Here are 7 point defects in crystals that contain cadmium, each with its outward shift of the neighbours, defect formation energy and maximum shift of a host atom as calculated with MACE-MPA-0 in MACE.

```
crystal,crystal structure,defect,mean outward shift of neighbours (Å),defect formation energy (eV),max. shift of a host atom (Å)
ZnCd3S4,P-43m,"S vacancy, cell of 31 atoms",-0.26,2.5,0.6
CdO,Imm2,"O vacancy, −1% biaxial strain in the (110) plane, cell of 31 atoms",-0.24,2.5,0.3
ZnCd5O6,P-3m1,"Zn-on-Cd antisite (site 2 of 3), cell of 36 atoms",-0.13,-0.3,0.1
Cd2SeSO8,Pm,"Cd vacancy (site 2 of 2), cell of 23 atoms",0.08,5.7,0.1
MgZn3Cd2O6,Cm,"Cd vacancy (site 1 of 2), cell of 35 atoms",0.08,3.6,0.3
Mg3Zn4CdO8,Pm,"Mg vacancy (site 3 of 3), cell of 31 atoms",0.22,6.9,0.5
ZnAl4CdO8,F-43m,"Al vacancy, cell of 27 atoms",0.23,10.9,0.3
```

There is a clear tendency here. Where the defect formation energy is higher, the outward shift of the neighbours is usually larger too. The S vacancy in ZnCd3S4 and the Zn-on-Cd antisite in ZnCd5O6 run the other way. The defect formation energy of the S vacancy in ZnCd3S4, at 2.5 eV, is higher than the -0.3 eV of the Zn-on-Cd antisite in ZnCd5O6, yet the outward shift of the neighbours of the S vacancy in ZnCd3S4 is smaller, at -0.26 Å against -0.13 Å. The defect formation energy is highest for the Al vacancy in ZnAl4CdO8 (10.9 eV) and lowest for the Zn-on-Cd antisite in ZnCd5O6 (-0.3 eV). We consider neutral defects only. Atoms removed or added are exchanged with the pure elements.